Table of sulfur-doped crystals that contain oxygen with their computed density of states near the Fermi level and substitution energy

Let's start with the table. It holds the density of states near the Fermi level and substitution energy of 6 sulfur-doped crystals that contain oxygen, all computed with PBEsol in VASP.

```json
[
  {"crystal": "Zr3O", "crystal structure": "R-3c", "defect": "S-doped, cell of 32 atoms", "DOS within 0.4 eV of the Fermi level (states/eV per atom)": 0.6, "substitution energy (eV)": 3.0},
  {"crystal": "Ba2CuO3", "crystal structure": "Immm", "defect": "S-doped, cell of 30 atoms", "DOS within 0.4 eV of the Fermi level (states/eV per atom)": 0.1, "substitution energy (eV)": 2.4},
  {"crystal": "CsO2", "crystal structure": "I4/mmm", "defect": "S-doped, −2% biaxial strain in the (001) plane, cell of 24 atoms", "DOS within 0.4 eV of the Fermi level (states/eV per atom)": 1.1, "substitution energy (eV)": -0.3},
  {"crystal": "Zr4O", "crystal structure": "Pm-3m", "defect": "S-doped, cell of 35 atoms", "DOS within 0.4 eV of the Fermi level (states/eV per atom)": 0.8, "substitution energy (eV)": 3.0},
  {"crystal": "Ca2CuBr2O2", "crystal structure": "–", "defect": "S-doped, sheet, cell of 28 atoms", "DOS within 0.4 eV of the Fermi level (states/eV per atom)": 0.2, "substitution energy (eV)": 1.9},
  {"crystal": "BaRuO3", "crystal structure": "R-3m", "defect": "S-doped, cell of 30 atoms", "DOS within 0.4 eV of the Fermi level (states/eV per atom)": 0.6, "substitution energy (eV)": 2.3}
]
```

If you look for a relation between the density of states near the Fermi level and the substitution energy here, you won't find a clear one. The defects are neutral, and their energies are for atoms exchanged with the pure elements.